## Calculated work function, density of states near the Fermi level and surface energy for films with (110) faces

Each row of the table is one of 17 films with (110) faces, and the columns give the work function, density of states near the Fermi level and surface energy. All values come from calculations with PBE, run in SIESTA 5.4.2.

```
crystal,crystal structure,film,work function (eV),DOS within 0.2 eV of the Fermi level (states/eV per atom),surface energy (J/m²)
NiIr(110),P4/mmm,11.3 Å,4.79,1.592,2.97
NiRu(110),P4/mmm,5.5 Å,4.48,1.722,2.74
FeRu(110),CsCl type,6.3 Å,4.64,1.368,2.49
TaNb3(110),Fm-3m,7.0 Å,4.23,1.403,2.30
MnCo2Ni(110),Pmm2,8.2 Å,4.40,1.192,2.28
Al2PtIr(110),P4/mmm,8.2 Å,4.87,0.507,1.97
MnAl2Ni(110),P4/mmm,5.9 Å,4.48,0.774,1.90
TiSiGe(110),F222,8.5 Å,3.78,0.567,1.90
TiAl(110),P4/mmm,8.0 Å,3.72,1.101,1.74
Al2Pt(110),antifluorite,4.2 Å,4.32,0.800,1.47
Al2NiCu(110),P4/mmm,6.2 Å,4.48,0.415,1.46
YCu(110),CsCl type,7.4 Å,2.61,0.868,1.28
Al(110),fcc,9.9 Å,3.77,0.524,1.09
Pd2BC2(110),I4/mmm,8.2 Å,4.90,0.418,0.96
YInAg(110),I4mm,4.9 Å,3.20,0.717,0.79
Li(110),fcc,10.7 Å,2.34,0.499,0.62
PdSe2(110),Pa-3,6.6 Å,4.87,0.633,0.60
```

NiIr(110) has the highest surface energy in this set, 2.97 J/m², while PdSe2(110) has the lowest, 0.60 J/m². In most cases, a crystal whose surface energy is higher also has a density of states near the Fermi level that is higher, although there are exceptions. Not every pair follows the trend. Al2PtIr(110), whose surface energy is higher than that of YCu(110) (1.97 J/m² versus 1.28 J/m²), has a density of states near the Fermi level of 0.507 states/eV per atom, which is lower than the 0.868 states/eV per atom found for YCu(110). The same kind of exception appears for Al2NiCu(110) and PdSe2(110). Although Al2NiCu(110) has the higher surface energy, with 1.46 J/m² against 0.60 J/m², the density of states near the Fermi level of Al2NiCu(110) is lower, at 0.415 states/eV per atom compared with 0.633 states/eV per atom for PdSe2(110). If the table is split into the 5 crystals that contain nickel and the rest, the mean surface energy is 2.27 J/m² for the first group and 1.43 J/m² for the second.